### Lattice parameter a and minimum direct gap of crystals of space group P-6m2 that contain nitrogen

We calculated lattice parameter a and minimum direct gap for 13 crystals of space group P-6m2 that contain nitrogen. All values come from rev-vdW-DF2 calculations carried out in Quantum ESPRESSO.

| crystal | a (Å) | minimum direct gap (eV) |
|---|---|---|
| BN | 2.512 | 4.45 |
| AlB3N4 | 2.714 | 2.37 |
| Al4PN3 | 3.393 | 1.39 |
| GaB3P2N2 | 3.086 | 0.70 |
| AlB3P2N2 | 3.064 | 0.67 |
| Al2B2AsN3 | 3.299 | 0.65 |
| GaB5P3N3 | 3.036 | 0.64 |
| B6AsN5 | 2.724 | 0.46 |
| B6PN5 | 2.660 | 0.42 |
| AlB3PN3 | 3.097 | 0.38 |
| B4PN3 | 2.731 | 0.22 |
| B3PN2 | 2.799 | 0.19 |
| B3AsN2 | 2.906 | 0.18 |

Among these crystals, BN has the largest minimum direct gap, 4.45 eV, and B3AsN2 has the smallest, 0.18 eV. Knowing the minimum direct gap of a crystal in this set says little about its lattice parameter a. Of the crystals in the table, 8 contain phosphorus. Their mean minimum direct gap is 0.58 eV, against 1.62 eV for the others.